The table below lists the volume per atom, density and band gap of 10 crystals of space group P-3m1, which we calculate with PBE+rVV10L in VASP.

```
crystal   volume per atom (Å³)  density (g/cm³)  band gap (eV)
SrZn2N2                   13.7            5.979          0.454
Y2AlN3                    12.5            5.446          0.455
SrZn2As2                  22.7            5.398          0.262
ReSeS                     18.8            8.765          0.000
Hf2CrN3                   10.6           11.769          0.000
SrZn2Sb2                  27.4            5.593          0.000
TiSn2S6                   22.3            3.956          0.523
SrZn2P2                   20.6            4.526          0.807
Zr2HfN3                   11.9            9.368          0.000
AlGa2N3                    9.2            6.247          1.489
```

The table shows a general tendency for the density to decrease as the volume per atom increases, although not in every case. The tendency does not hold for SrZn2Sb2 and SrZn2P2. With 27.4 Å³ against 20.6 Å³, SrZn2Sb2 has the larger volume per atom, yet its density is higher: 5.593 g/cm³ against 4.526 g/cm³. The higher density of SrZn2Sb2 compared with SrZn2P2 comes entirely from atomic mass. Its atoms weigh 92.4 u on average, those of SrZn2P2 only 56.1 u, and this outweighs the larger volume per atom of SrZn2Sb2. The mean density is 5.374 g/cm³ among the 4 crystals that contain zinc and 7.592 g/cm³ among the others.